### Debye temperature, elastic constant C44, volume per atom and elastic constant C12 of crystals of three elements

The table gives calculated values for 13 crystals of three elements. It shows the Debye temperature, elastic constant C44, volume per atom and elastic constant C12. We used PET-OMat-S in UPET 0.3.1 for all of them.

<table>
<tr><th>crystal</th><th>structure</th><th>elastic Debye temperature (K)</th><th>C44 (GPa)</th><th>volume per atom (Å³)</th><th>C12 (GPa)</th></tr>
<tr><td>FeCoB2</td><td>I-4m2</td><td>752</td><td>167.46</td><td>7.904</td><td>202.32</td></tr>
<tr><td>GaBO3</td><td>R-3c</td><td>717</td><td>66.69</td><td>8.931</td><td>141.36</td></tr>
<tr><td>Zr2VN3</td><td>P-3m1</td><td>634</td><td>160.96</td><td>11.071</td><td>144.80</td></tr>
<tr><td>Ta4NbC5</td><td>R-3m</td><td>543</td><td>212.10</td><td>11.269</td><td>181.37</td></tr>
<tr><td>NbMnAs2</td><td>P-3m1</td><td>401</td><td>133.10</td><td>16.974</td><td>55.52</td></tr>
<tr><td>FeNi2Pt</td><td>R3m</td><td>380</td><td>71.40</td><td>12.552</td><td>142.37</td></tr>
<tr><td>CrGaP</td><td>P-62m</td><td>375</td><td>39.89</td><td>13.219</td><td>146.55</td></tr>
<tr><td>HfMoC</td><td>P3m1</td><td>374</td><td>66.92</td><td>14.184</td><td>106.26</td></tr>
<tr><td>Zn5Se2S3</td><td>I-4m2</td><td>312</td><td>41.57</td><td>21.521</td><td>27.24</td></tr>
<tr><td>InCu6Sn</td><td>Fm-3m</td><td>260</td><td>50.28</td><td>14.400</td><td>94.71</td></tr>
<tr><td>TiGa2Ag</td><td>I-4m2</td><td>218</td><td>24.65</td><td>16.761</td><td>103.77</td></tr>
<tr><td>Sn3PbSe4</td><td>Pm-3m</td><td>203</td><td>11.72</td><td>28.409</td><td>12.07</td></tr>
<tr><td>Au3PS3</td><td>R3c</td><td>119</td><td>12.09</td><td>22.301</td><td>29.88</td></tr>
</table>

In most cases, a larger volume per atom goes with a lower Debye temperature. There may be exceptions. NbMnAs2 and HfMoC go against this trend. The volume per atom of NbMnAs2 is larger (16.974 Å³ against 14.184 Å³). But its Debye temperature is higher (401 K against 374 K). Of all the crystals, FeCoB2 has the highest Debye temperature (752 K). Au3PS3 has the lowest Debye temperature (119 K).